## Computed band gaps of crystals of space group R3m that contain tellurium

We run LDA calculations in CP2K on 9 crystals of space group R3m that contain tellurium and collect their band gaps in the table below. Before these calculations, we relax the crystal structures with a different method, rev-vdW-DF2. One column is not a calculated result: the mean atomic mass, which we read off the formula.

```
crystal      mean atomic mass (u)  band gap (eV)
SnBiSbTe4                  137.12          0.183
MnBi2Te2Se2                126.58          0.479
GeSb2Te4                   118.08          0.234
MoTe2                      117.05          0.725
MnBi2Te2S2                 113.17          0.000
Ga2Ge3Te6                  102.09          0.000
MnNiTe2                     92.21          0.000
GeSb2Te2S2                  90.78          0.467
Ge4SnTe2S3                  76.06          0.305
```

If we plot mean atomic mass against band gap for these crystals, we get no clear pattern. Keep in mind that calculations like these cannot show whether every one of these crystals can be made. Some exist only on paper.